Summary of elastic constant C12 and elastic constant C44 across crystals that contain sulfur

The table lists elastic constant C12 and elastic constant C44 for 11 crystals that contain sulfur, calculated with PET-OMat-S+D3(BJ) in UPET.

```
crystal      structure  C12 (GPa)  C44 (GPa)
Li2CdSnS4        I-42m         43         21
YPS4               I-4         18         19
SnSO             P2_13         87         19
MgZn2Cd3S6        P3m1         50         17
Hf2Se3S          P-3m1         27         15
As2Te2S           R-3m         28         14
Al2S3            P-3m1         47         12
Al3Ga5S8          P3m1         32         11
AlGaIn2Se3S       P3m1         28         11
Cd5TeSe2S2         R3m         42         11
Sn3Se5S             R3         37          9
```

The elastic constant C12 ranges from 18 GPa for YPS4 to 87 GPa for SnSO. Knowing the elastic constant C12 of a crystal here says little about its elastic constant C44. Averaged over the 3 crystals that contain tin, the elastic constant C12 is 56 GPa, against 34 GPa for the remaining ones.